Below are the minimum direct gap and refractive index of 10 crystals of space group I-4 that contain nitrogen, all calculated in VASP at the PBEsol level.

| crystal | minimum direct gap (eV) | long-wavelength refractive index |
|---|---|---|
| LiH2N | 3.44 | 1.69 |
| Mg2SiGeN4 | 3.50 | 2.18 |
| Si5GeN8 | 3.78 | 2.21 |
| MgAl2GeN4 | 3.00 | 2.21 |
| Zn2AlPN4 | 3.47 | 2.28 |
| HfSi5N8 | 3.42 | 2.31 |
| ZrSi5N8 | 3.33 | 2.34 |
| Zn2GaPN4 | 2.94 | 2.35 |
| HfSi4GeN8 | 2.51 | 2.35 |
| Zn2InPN4 | 1.87 | 2.45 |

Zn2InPN4 has the highest refractive index in the table, 2.45, and LiH2N the lowest, 1.69. The minimum direct gap mostly falls as the refractive index rises: a higher refractive index tends to come with a smaller minimum direct gap.

Si5GeN8 goes against this: its refractive index is higher than that of LiH2N (2.21 against 1.69), yet its minimum direct gap is larger (3.78 eV against 3.44 eV). In the series Zn2AlPN4 2.28, Zn2GaPN4 2.35, Zn2InPN4 2.45, one element moves down its group and the refractive index rises at each step. With refractive index 2.34 for ZrSi5N8 and 2.35 for HfSi4GeN8, the two are close, yet their minimum direct gaps differ clearly: 3.33 eV against 2.51 eV.